**Results for crystals that contain indium (densities of states near the Fermi level)**

What follows are calculated densities of states near the Fermi level for 9 crystals that contain indium. I did the calculations in FLEUR at the PBE level. I should mention that the geometries were relaxed beforehand with PBEsol. Keep in mind that the mean atomic mass is not a computed result. It is fixed by the composition.

```
crystal            structure  mean atomic mass (u)  DOS within 0.2 eV of the Fermi level (states/eV per atom)
BaInH3      cubic perovskite                    51                                                       0.39
Nb3In                  Pm-3n                    98                                                       1.49
ScTaIn2As2              F222                   101                                                       0.47
InCd                    Pmmn                   114                                                       0.43
InCo6BiN2             P4/mmm                    71                                                       0.72
LiInO                 P4/mmm                    46                                                       0.15
Ga3InN4                Pm-3m                    48                                                       0.07
InCuPt2               P4/mmm                   142                                                       0.25
In4Ag3Bi                  Pm                   124                                                       0.36
```

Mean atomic mass and density of states near the Fermi level don't seem to be connected here in any obvious way. The density of states near the Fermi level ranges from 0.07 states/eV per atom for Ga3InN4 up to 1.49 states/eV per atom for Nb3In.